Comparing maximum shift of a host atom and outward shift of the neighbours among silicon vacancies

Using GPAW with PBEsol, the maximum shift of a host atom and outward shift of the neighbours were calculated for 11 silicon vacancies, and the results are gathered in the table.

| crystal | crystal structure | defect | max. shift of a host atom (Å) | mean outward shift of neighbours (Å) |
|---|---|---|---|---|
| Al8Si3C3 | C2/m | Si vacancy (8-fold site), cell of 27 atoms | 0.5 | -0.2 |
| Si5Ge2C3 | C2 | Si vacancy (site 2 of 3), cell of 29 atoms | 1.0 | 0.6 |
| W3MoSi6Ge2 | Pm | Si vacancy (next to 1 Mo, 5 Si and 4 W), cell of 23 atoms | 0.2 | 0.0 |
| Si11Ge | Cm | Si vacancy (site 1 of 11), cell of 35 atoms | 0.2 | -0.2 |
| Si5Sn2C | Cmm2 | Si vacancy (site 2 of 3), cell of 31 atoms | 0.6 | -0.4 |
| Si3Ge2 | Imm2 | Si vacancy (site 5 of 6), cell of 29 atoms | 0.2 | -0.2 |
| MoSi2 | I4/mmm | Si vacancy, cell of 26 atoms | 0.1 | 0.0 |
| SiC | P6_3mc | Si vacancy (site 1 of 2), cell of 31 atoms | 0.3 | 0.2 |
| SiGe2Sn | Pmm2 | Si vacancy, cell of 31 atoms | 0.5 | -0.3 |
| Mg2Si | antifluorite | Si vacancy, cell of 23 atoms | 0.0 | 0.0 |
| WSi2 | I4/mmm | Si vacancy, −0.5% biaxial strain in the (001) plane, cell of 26 atoms | 0.1 | 0.0 |

We find no consistent pattern linking the outward shift of the neighbours to the maximum shift of a host atom in this table.